The table lists maximum zone-centre phonon frequency without LO shift, minimum optical phonon frequency and volume per atom for 12 crystals of three elements. All values were calculated with GFN1-xTB in tblite 0.8.0.

| crystal | max. phonon at Γ, no LO shift (cm⁻¹) | min. optical phonon at Γ (cm⁻¹) | volume per atom (Å³) |
|---|---|---|---|
| In3As2P (P3m1) | 332 | 19 | 27.513 |
| In6AsP5 (R3) | 340 | 41 | 26.851 |
| Ga5SbAs6 (P3m1) | 230 | -29 | 24.902 |
| Si10GeSn5 (P2) | 472 | 31 | 24.367 |
| Si5Ge7Sn2 (Imm2) | 349 | 21 | 24.354 |
| AlGa4As5 (I-4m2) | 337 | 49 | 23.548 |
| Al3Ga4As7 (C2) | 333 | 61 | 22.973 |
| Al6GaP7 (R3m) | 421 | 47 | 21.585 |
| Si5Sn2C (Pm) | 653 | 14 | 20.298 |
| AlB7As8 (P-6m2) | 852 | -256 | 17.328 |
| AlB3As4 (P-43m) | 616 | 99 | 15.145 |
| Ti3SiC4 (P-43m) | 738 | 154 | 11.603 |

The largest volume per atom belongs to In3As2P (27.513 Å³). The smallest volume per atom belongs to Ti3SiC4 (11.603 Å³). There is a tendency here. Crystals with a larger volume per atom mostly show a lower maximum zone-centre phonon frequency without LO shift. One exception is Si10GeSn5 compared with Al3Ga4As7. The volume per atom of Si10GeSn5 is larger (24.367 Å³ against 22.973 Å³). Its maximum zone-centre phonon frequency without LO shift, 472 cm⁻¹, is still higher than the 333 cm⁻¹ of Al3Ga4As7. The 3 crystals that contain phosphorus have a mean volume per atom of 25.316 Å³. The others average 20.502 Å³. A minus sign marks an imaginary phonon frequency in this table. Such a mode shows that the structure is not stable in this form.